### Results for crystals that contain nickel: c-axis Drude plasma energy, product of resistivity and mean free path and maximum zone-centre phonon frequency without LO shift

Calculations with PBEsol in the unnamed plane-wave code yield the c-axis Drude plasma energy, product of resistivity and mean free path and maximum zone-centre phonon frequency without LO shift of 11 crystals that contain nickel, which the table collects.

| crystal | structure | c-axis Drude plasma energy (eV) | resistivity × mean free path (×10⁻¹⁶ Ω m²) | max. phonon at Γ, no LO shift (cm⁻¹) |
|---|---|---|---|---|
| Al3Ni2Ag | P4/mmm | 7.0 | 8.9 | 355.7 |
| In4NiAg | P4/mmm | 6.4 | 10.9 | 188.3 |
| NiAgIr2 | P4/mmm | 5.8 | 5.3 | 239.3 |
| CoNiSi4 | P4/mmm | 5.3 | 14.7 | 432.6 |
| Al3NiCu | P3m1 | 5.0 | 14.4 | 386.0 |
| Al3NiAg | P3m1 | 4.9 | 15.5 | 372.8 |
| Al3NiCuRu | P4mm | 4.7 | 10.9 | 364.6 |
| TaNiGe | P6_3mc | 4.2 | 22.0 | 273.4 |
| NiIrGe | P4/nmm | 3.8 | 10.7 | 291.8 |
| NiPtGe | P4/nmm | 3.1 | 28.9 | 285.8 |
| ZrNiGe | P6_3mc | 1.5 | 44.5 | 263.4 |

With 432.6 cm⁻¹, CoNiSi4 has the highest maximum zone-centre phonon frequency without LO shift of all, while the maximum zone-centre phonon frequency without LO shift of In4NiAg, 188.3 cm⁻¹, is the lowest in the table. No tendency connects the c-axis Drude plasma energy with the maximum zone-centre phonon frequency without LO shift among these crystals. The 4 crystals that contain aluminium have a mean maximum zone-centre phonon frequency without LO shift of 369.8 cm⁻¹, the others one of 282.1 cm⁻¹.